### Computed band gaps for crystals that contain mercury

The values in the table below are the band gaps of 12 crystals that contain mercury, calculated with HSE06@PBE using GPAW 26.7.0. The crystal structures themselves had been relaxed beforehand with PBEsol. I included the mean atomic mass, though it comes from the formula alone and not from the calculations.

| crystal | mean atomic mass (u) | band gap (eV) |
|---|---|---|
| Cd3HgSeS3 (P3m1) | 89.12 | 1.318 |
| Cs2HgBr4 (P2_1) | 112.29 | 3.546 |
| Cs2HgSe (Pm-3m) | 136.35 | 0.953 |
| Mg3HgF8 (Pmmm) | 35.46 | 4.836 |
| MgHgS2 (P3m1) | 72.25 | 1.748 |
| MgHgSe2 (P-4m2) | 95.71 | 1.469 |
| MgHgSi2S6 (R3) | 47.34 | 2.332 |
| MgZnCdHgS4 (P3) | 66.37 | 2.126 |
| AlInHgTe4 (I-4) | 121.83 | 1.667 |
| Zn2HgTe3 (P6_3mc) | 119.02 | 1.125 |
| Zn3HgTe4 (P-43m) | 113.39 | 1.567 |
| Al2HgS4 (spinel) | 54.68 | 2.490 |

Mg3HgF8 comes out with the largest band gap in the table (4.836 eV), and Cs2HgSe with the smallest band gap (0.953 eV). The mean atomic mass tends to move opposite to the band gap, in the sense that crystals whose band gap is larger mostly have a lower mean atomic mass. Not every pair fits, though. Cs2HgBr4 has a band gap of 3.546 eV and MgHgS2 one of 1.748 eV, so Cs2HgBr4 is the one with the larger band gap, and still its mean atomic mass of 112.29 u is higher than the 72.25 u of MgHgS2. The same happens with AlInHgTe4 and Cd3HgSeS3. At 1.667 eV, AlInHgTe4 has a larger band gap than Cd3HgSeS3 (1.318 eV), but its mean atomic mass (121.83 u) is still higher than that of Cd3HgSeS3 (89.12 u). The mean band gap is 1.247 eV for the 3 crystals that contain selenium and 2.382 eV for all the others.